Results for sheets that contain tellurium: ionisation energy, minimum direct gap and electron affinity

We calculated ionisation energy, minimum direct gap and electron affinity for 6 sheets that contain tellurium with r2SCAN in GPAW, and the results are collected in the table below. Before these calculations, the structures were relaxed with a different method, rev-vdW-DF2.

```
crystal                    form  ionisation energy (eV)  minimum direct gap (eV)  electron affinity (eV)
SnSb2Te4   parallel, Te over Sb                     4.7                      0.6                    4.17
Ge2TeSe            single layer                     4.4                      0.8                    3.71
SnTe               single layer                     4.6                      1.0                    3.82
WTe2                   3 layers                     4.7                      1.1                    3.70
MoTe2                  3 layers                     4.9                      1.1                    3.96
WMoTe2Se2          single layer                     5.0                      1.4                    3.67
```

The largest minimum direct gap in the table belongs to WMoTe2Se2, at 1.4 eV, and the smallest to SnSb2Te4, at 0.6 eV. Sorting by ionisation energy mostly sorts by minimum direct gap as well: crystals with a higher ionisation energy generally show a larger minimum direct gap. Compare SnSb2Te4 with SnTe: SnSb2Te4 has the higher ionisation energy, 4.7 eV against 4.6 eV, and still its minimum direct gap is smaller, 0.6 eV against 1.0 eV.